Below are the calculated lattice parameter b and band gap of 7 crystals of space group P2/m that contain antimony. All values come from r2SCAN calculations in the unnamed code.

```
crystal,b (Å),band gap (eV)
BaMgCd4Sb4,4.7098,0.00
BiSb,4.4601,0.00
BaSrCd4Sb4,4.7879,0.27
BaCaCd4Sb4,4.7576,0.33
Li2YSbTe2Se2,4.2169,0.89
Li2YSbTe4,4.3396,1.12
Li2YSbSe4,4.0525,1.37
```

The band gap neither rises nor falls consistently down the group in the series BaMgCd4Sb4 0.00 eV, BaCaCd4Sb4 0.33 eV, BaSrCd4Sb4 0.27 eV. In general, the band gap is smaller where the lattice parameter b is larger. The tendency fails for BaCaCd4Sb4 and BiSb. Although BaCaCd4Sb4 has the larger lattice parameter b, 4.7576 Å against 4.4601 Å, its band gap of 0.33 eV is larger than the 0.00 eV of BiSb.